For 10 crystals that contain mercury, the table gives the density, Young's modulus and Debye temperature, all calculated in MACE 0.3.16 at the MACE-MPA-0 level.

| crystal | structure | density (g/cm³) | Young's modulus (GPa) | elastic Debye temperature (K) |
|---|---|---|---|---|
| Mn6ZnHgCN | P4mm | 8.51 | 192 | 430.5 |
| Hg2GePbO6 | R-3 | 9.95 | 152 | 341.5 |
| ZrCu2Hg | Heusler | 10.51 | 128 | 280.9 |
| MgZn2HgO4 | Cm | 6.37 | 81 | 302.1 |
| Zn3Hg2Se4S | R3m | 6.10 | 51 | 200.2 |
| Mg3HgSe2S2 | P3m1 | 3.92 | 47 | 237.3 |
| Mg2ZnHgTe4 | I-42m | 5.03 | 38 | 174.5 |
| Hg3TeSeS | P3m1 | 7.31 | 37 | 144.3 |
| ZnCd2Hg3Te6 | P1 | 6.45 | 37 | 148.6 |
| BaSr3Hg2Bi4 | Cm | 7.18 | 25 | 113.6 |

In most cases, the crystals with a higher Debye temperature also show a higher Young's modulus. Compare MgZn2HgO4 with ZrCu2Hg. Although the Debye temperature of MgZn2HgO4 is higher (302.1 K against 280.9 K), its Young's modulus is lower, at 81 GPa against 128 GPa. Calculations like these don't show whether all of these crystals can actually be made, and some of them exist only on paper.